Using the unnamed code with r2SCAN+rVV10, we computed minimum direct gap, effective hole mass, lattice parameter a and formation energy for 11 crystals of space group R3 that contain oxygen. The values follow.

| crystal | minimum direct gap (eV) | hole mass (mₑ) | a (Å) | formation energy (eV/atom) |
|---|---|---|---|---|
| LaAl2GaO6 | 4.84 | 2.1 | 5.1666 | -3.05 |
| ScAl2BiO6 | 3.52 | 1.5 | 5.2145 | -2.93 |
| NaLiTaNbO6 | 3.79 | 2.4 | 5.3170 | -2.86 |
| HfTiZn2O6 | 3.62 | 2.3 | 5.1730 | -2.80 |
| ZrTiZn2O6 | 3.64 | 2.7 | 5.1838 | -2.77 |
| AlIn3O6 | 2.56 | 2.7 | 5.3171 | -2.22 |
| MgZnGe2O6 | 3.95 | 2.2 | 4.9433 | -2.12 |
| MgZnSn2O6 | 2.83 | 2.0 | 5.2689 | -2.09 |
| TiZn2PbO6 | 2.15 | 2.4 | 5.2495 | -1.97 |
| ZnIn2SnO6 | 1.94 | 2.0 | 5.3874 | -1.84 |
| Zn2GeSnO6 | 2.71 | 2.2 | 5.1367 | -1.80 |

Crystals whose formation energy is higher tend to have a smaller minimum direct gap. An exception: MgZnGe2O6 has the higher formation energy (-2.12 eV/atom against -2.93 eV/atom for ScAl2BiO6) but a larger minimum direct gap (3.95 eV against 3.52 eV). MgZnSn2O6 is another exception: its formation energy is higher than that of AlIn3O6 (-2.09 eV/atom against -2.22 eV/atom), yet its minimum direct gap is larger (2.83 eV against 2.56 eV). For the 3 entries that contain tin, the mean formation energy comes to -1.91 eV/atom, compared with -2.59 eV/atom for the rest. The formation energy spans from -3.05 eV/atom for LaAl2GaO6 to -1.80 eV/atom for Zn2GeSnO6.